# Crystals of two elements compared by electron–phonon coupling constant, volume per atom and c-axis product of resistivity and mean free path

We calculate the electron–phonon coupling constant, volume per atom and c-axis product of resistivity and mean free path of 7 crystals of two elements with PBEsol, using the unnamed plane-wave code, and collect the results in the table below.

```
crystal,structure,electron–phonon coupling λ,volume per atom (Å³),c-axis product of resistivity and mean free path (×10⁻¹⁶ Ω m²)
Zr2S,P6_3/mmc,0.3,19.7,21.149
MoGe,WC type,0.2,15.5,13.290
NbPd3,I4/mmm,0.2,15.0,17.994
Al2Cu,P-3m1,0.3,14.3,13.754
Hf3N2,R-3m,0.3,13.6,16.862
V2Pd,P4/nmm,0.5,13.5,21.017
RhRu,P-3m1,0.4,13.4,6.531
```

Crystals with a larger volume per atom tend to have a smaller electron–phonon coupling constant, although the trend is not strict. Compared with NbPd3, Zr2S has a larger volume per atom (19.7 Å³ against 15.0 Å³) but a larger electron–phonon coupling constant (0.3 against 0.2), contrary to the trend. Of all crystals listed, Zr2S shows the largest volume per atom, at 19.7 Å³, while RhRu shows the smallest, at 13.4 Å³. Hf3N2 and V2Pd have nearly the same volume per atom (13.6 Å³ and 13.5 Å³), but their electron–phonon coupling constant differs clearly (0.3 against 0.5).